Results for crystals that contain titanium: band gap and effective electron mass

We calculated band gap and effective electron mass for 7 crystals that contain titanium. The runs used PBEsol in CP2K. Results are in the table. Structures were not relaxed in these runs. They had been relaxed earlier with r2SCAN. The mean atomic mass is not a calculated result. It follows from the formula.

\begin{tabular}{lrrrr}
\hline
crystal & structure & band gap (eV) & electron mass (mₑ) & mean atomic mass (u) \\
\hline
Ba3HfTiO7 & I4mm & 1.887 & 0.68 & 62.53 \\
Ba3Hf2TiO9 & P4/mmm & 1.777 & 0.67 & 64.06 \\
Ti2Si3C5 & P3m1 & 1.163 & 0.67 & 24.00 \\
TiGeO4 & P2\_1/c & 1.392 & 1.21 & 30.75 \\
BaHfTi2O7 & Imma & 2.547 & 0.81 & 47.60 \\
TiSnPb2O6 & Fm-3m & 2.463 & 0.27 & 67.70 \\
BaLiTiNbO6 & F-43m & 1.579 & 0.45 & 38.10 \\
\hline
\end{tabular}

- Crystals with a larger band gap mostly have a higher mean atomic mass as well.
- BaHfTi2O7 and Ba3Hf2TiO9 do not fit. With 2.547 eV against 1.777 eV, BaHfTi2O7 has the larger band gap. Its mean atomic mass, 47.60 u, is nonetheless lower than that of Ba3Hf2TiO9, 64.06 u.
- BaHfTi2O7 has the largest band gap in the table, at 2.547 eV. Ti2Si3C5 has the smallest, at 1.163 eV.